## Table of maximum zone-centre phonon frequency without LO shift, minimum optical phonon frequency, volume per atom and formation energy for crystals of space group P4/mmm that contain oxygen

For 10 crystals of space group P4/mmm that contain oxygen, the maximum zone-centre phonon frequency without LO shift, minimum optical phonon frequency, volume per atom and formation energy were calculated with SevenNet-0 using SevenNet. The results are given in the table below.

| crystal | max. phonon at Γ, no LO shift (cm⁻¹) | min. optical phonon at Γ (cm⁻¹) | volume per atom (Å³) | formation energy (eV/atom) |
|---|---|---|---|---|
| Ca2TiPbO6 | 795.5 | -227.36 | 13.5 | -2.2637 |
| K2NbBiO6 | 615.7 | -277.57 | 14.4 | -1.7800 |
| Mg2HfSnO6 | 840.4 | -239.48 | 13.2 | -2.0873 |
| NaLaZr2O6 | 750.7 | -89.83 | 14.4 | -3.1191 |
| Sr2LaNbO6 | 743.9 | -279.01 | 16.4 | -2.7315 |
| Ba3Zr2NbO9 | 605.6 | 60.53 | 15.1 | -3.1113 |
| NbInGe2O6 | 779.1 | -351.33 | 13.8 | -1.3059 |
| Ba2LiSbO4 | 568.7 | -74.80 | 19.6 | -1.8909 |
| Sr2InAgO4 | 709.1 | -73.21 | 18.4 | -1.8064 |
| NaLiTa2O6 | 930.4 | -228.05 | 12.5 | -2.6359 |

Of the crystals in the table, Ba2LiSbO4 had the largest volume per atom (19.6 Å³) and NaLiTa2O6 the smallest volume per atom (12.5 Å³). Crystals with a higher maximum zone-centre phonon frequency without LO shift generally had a smaller volume per atom, although the trend was not strict. For Sr2LaNbO6 and K2NbBiO6, the relation was reversed: Sr2LaNbO6 had the higher maximum zone-centre phonon frequency without LO shift (743.9 cm⁻¹, compared with 615.7 cm⁻¹), yet its volume per atom (16.4 Å³) was larger than that of K2NbBiO6 (14.4 Å³). Imaginary frequencies were given as negative entries in the phonon table, and they showed that the structure was not stable as modelled.